The following table holds mean nearest-neighbour distance and band gap of 8 crystals of space group I-42m, as computed with PBEsol in VASP 6.6.1.

| crystal | mean nearest-neighbour distance (Å) | band gap (eV) |
|---|---|---|
| CdAu2SiTe4 | 2.6325 | 0.000 |
| NiAg2GeTe4 | 2.6211 | 0.000 |
| MnAg2GeS4 | 2.4178 | 0.313 |
| CoCu2PbSe4 | 2.3699 | 0.000 |
| Zr2HfSnO8 | 2.0401 | 3.646 |
| LaScAl2O6 | 1.9714 | 3.065 |
| Zr2HfGeO8 | 1.9443 | 4.077 |
| Zr2HfSiO8 | 1.8874 | 4.014 |

Down one group of the periodic table the band gap follows no single direction: Zr2HfSiO8 4.014 eV, Zr2HfGeO8 4.077 eV, Zr2HfSnO8 3.646 eV. We see a general tendency for a larger mean nearest-neighbour distance to go with a smaller band gap. Not every pair follows the pattern. For MnAg2GeS4 and CoCu2PbSe4, the mean nearest-neighbour distances are 2.4178 Å and 2.3699 Å, so MnAg2GeS4 has the larger mean nearest-neighbour distance, yet the band gaps are 0.313 eV and 0.000 eV, and the band gap of MnAg2GeS4 is the larger one.